**Surface energy, minimum direct gap and ionisation energy for films with (010) faces**

This table holds surface energy, minimum direct gap and ionisation energy of 8 films with (010) faces. None of it is measured. I calculated everything with PBEsol in GPAW.

| crystal | crystal structure | film | surface energy (J/m²) | minimum direct gap (eV) | ionisation energy (eV) |
|---|---|---|---|---|---|
| CaH2(010) | Pnma | 3.5 Å | 0.7 | 3.4 | 5.075 |
| Na2ZnGeO4(010) | C222_1 | 7.7 Å | 1.1 | 2.4 | 4.912 |
| HfO2(010) | P2_12_12 | 7.7 Å | 2.8 | 2.2 | 3.793 |
| ScInN2(010) | Pmmn | 4.6 Å | 1.0 | 1.8 | 4.175 |
| Ga5SbAs4(010) | Cm | 4.1 Å | 0.5 | 1.6 | 5.157 |
| Al2GaInSb4(010) | Cm | 4.4 Å | 0.5 | 1.4 | 4.998 |
| Al2GaSb3(010) | Imm2 | 19.6 Å | 0.7 | 1.0 | 4.738 |
| GeSnS2(010) | Cm | 5.9 Å | 0.4 | 0.6 | 4.385 |

A higher surface energy tends to go with a larger minimum direct gap, though not in every case. HfO2(010) and CaH2(010) go against this. HfO2(010) has the higher surface energy (2.8 J/m² against 0.7 J/m²), yet its minimum direct gap is smaller: 2.2 eV against 3.4 eV. I also find Al2GaSb3(010) and Ga5SbAs4(010) out of line. With 0.7 J/m² for Al2GaSb3(010) and 0.5 J/m² for Ga5SbAs4(010), Al2GaSb3(010) has the higher surface energy. Its minimum direct gap, 1.0 eV, is still smaller than that of Ga5SbAs4(010), 1.6 eV. Averaged over the 3 crystals that contain gallium, the minimum direct gap is 1.3 eV. For the others it is 2.1 eV.